Mean nearest-neighbour distance and formation energy in crystals of space group P4/mmm that contain nitrogen

Listed are 13 crystals of space group P4/mmm that contain nitrogen with their mean nearest-neighbour distance and formation energy, as calculated with PBE in Quantum ESPRESSO.

<table>
<tr><th>crystal</th><th>mean nearest-neighbour distance (Å)</th><th>formation energy (eV/atom)</th></tr>
<tr><td>Hf3NbN4</td><td>2.2240</td><td>−1.55</td></tr>
<tr><td>Ti4CN3</td><td>2.1208</td><td>−1.55</td></tr>
<tr><td>YSc2AlN4</td><td>2.1024</td><td>−1.54</td></tr>
<tr><td>YSc2GaN4</td><td>2.1399</td><td>−1.30</td></tr>
<tr><td>YSc2InN4</td><td>2.2896</td><td>−1.24</td></tr>
<tr><td>SrCa2SbN</td><td>2.6808</td><td>−1.03</td></tr>
<tr><td>TiWN2</td><td>2.1394</td><td>−0.78</td></tr>
<tr><td>NbCr3N4</td><td>2.0699</td><td>−0.54</td></tr>
<tr><td>HfGeN2</td><td>2.2797</td><td>−0.50</td></tr>
<tr><td>GaInN2</td><td>2.2576</td><td>0.27</td></tr>
<tr><td>Na2PbPN</td><td>2.5021</td><td>0.32</td></tr>
<tr><td>Cu6PdRuN2</td><td>2.0983</td><td>0.37</td></tr>
<tr><td>Cu2Hg2N</td><td>2.2585</td><td>0.43</td></tr>
</table>

The formation energy of these crystals shows no clear dependence on their mean nearest-neighbour distance. Along YSc2AlN4 −1.54 eV/atom, YSc2GaN4 −1.30 eV/atom, YSc2InN4 −1.24 eV/atom, with one element descending its group, the formation energy grows at every step.

Whether each of these crystals can be made is not shown by such calculations. Some of them exist only on paper.